### Layer spacing and minimum direct gap of sheets that contain sulfur

This table gives layer spacing and minimum direct gap for 9 sheets that contain sulfur, all values calculated with LDA in CP2K.

```
crystal                     form  layer spacing (Å)  minimum direct gap (eV)
ZrS2      turned 180°, S over Zr              5.712                      1.5
SnS2          parallel, S over S              6.506                      1.7
GaS                     4 layers              7.620                      1.8
Ga2SeS                  3 layers              7.754                      1.4
GaInS2                  4 layers              7.784                      0.7
BiSbS3                  3 layers              8.853                      0.3
In2SeS       parallel, S over Se              8.885                      1.3
Bi2TeSeS                2 layers              9.490                      0.5
GaSbSe2S     parallel, Se over S              9.757                      1.1
```

Layer spacing and minimum direct gap tend to move in opposite directions, a larger layer spacing mostly going with a smaller minimum direct gap. Although the layer spacing of GaSbSe2S is larger than that of BiSbS3 (9.757 Å against 8.853 Å), its minimum direct gap is larger (1.1 eV against 0.3 eV). A second deviation occurs between GaS and ZrS2, where the larger layer spacing belongs to GaS (7.620 Å against 5.712 Å) but the minimum direct gap of GaS, 1.8 eV, is larger than that of ZrS2, 1.5 eV.